Calculated band gaps of crystals that contain iodine

For 14 crystals that contain iodine we compute the band gaps with PBEsol in the unnamed plane-wave code. The table gives the values. We take the mean atomic mass directly from the formula, not from the calculations.

```
crystal	band gap (eV)	mean atomic mass (u)
CsCu2I3 (Cmcm)	1.87	107
NH4I (P4/nmm)	3.80	24
CaAgI (P4/nmm)	0.00	92
MgI2 (R-3m)	3.21	93
Ag3SI (Pm-3m)	0.71	97
TlI (Cmcm)	1.84	166
HgI2 (2H-MoS2 type)	0.00	151
PbI2 (P6_3mc)	2.16	154
Cs2IBr (R-3m)	3.92	118
MgI2 (R3m)	2.66	93
CrI3 (BiI3 type)	0.94	108
PbI2 (R-3m)	2.17	154
KI (I4/mmm)	3.90	83
CsI (zinc blende)	3.84	130
```

The band gap barely separates NH4I (3.80 eV) from CsI (3.84 eV), while the mean atomic mass does: 24 u against 130 u. Comparing the band gap with the mean atomic mass, we see no consistent pattern. For the 3 crystals that contain caesium, the mean band gap is 3.21 eV, compared with 1.94 eV for the rest.